Films with (0001) faces: density of states near the Fermi level and work function

The density of states near the Fermi level and work function of 13 films with (0001) faces are given in the table below. None of these values is measured: each was calculated with rSCAN in GPAW 26.7.0. Before these calculations, the structures were relaxed using a different method, PBEsol.

| crystal | crystal structure | film | DOS within 0.2 eV of the Fermi level (states/eV per atom) | work function (eV) |
|---|---|---|---|---|
| Rh(0001) | hcp | 10.8 Å | 1.63 | 5.3 |
| Pt2Si3(0001) | P6_3/mmc | 12.0 Å | 0.29 | 4.4 |
| In(0001) | P6_3/mmc | 8.1 Å | 0.47 | 4.1 |
| Sc(0001) | hcp | 20.3 Å | 2.11 | 3.8 |
| PtRh2Si2(0001) | – | 10 Å, Pt at the surface | 0.26 | 4.9 |
| Au(0001) | hcp | 12.0 Å | 0.30 | 5.3 |
| Ag(0001) | P6_3/mmc | 16.3 Å | 0.28 | 4.6 |
| MgAl2(0001) | CdI2 type | 21.5 Å | 0.41 | 4.1 |
| MgTl2(0001) | – | 7 Å, Tl at the surface | 0.40 | 3.7 |
| Rh3Si2(0001) | – | 10 Å, Rh at the surface | 0.53 | 4.7 |
| NbGe2(0001) | P6_222 | 11.3 Å | 0.72 | 4.3 |
| TaGe2(0001) | – | 9 Å, Ge at the surface | 0.76 | 4.5 |
| Co(0001) | P6_3/mmc | 13.9 Å | 0.71 | 5.1 |

Knowing the work function of a crystal in this table does not say much about its density of states near the Fermi level. The 3 crystals that contain rhodium have a mean work function of 5.0 eV, whereas the others have a mean of 4.4 eV.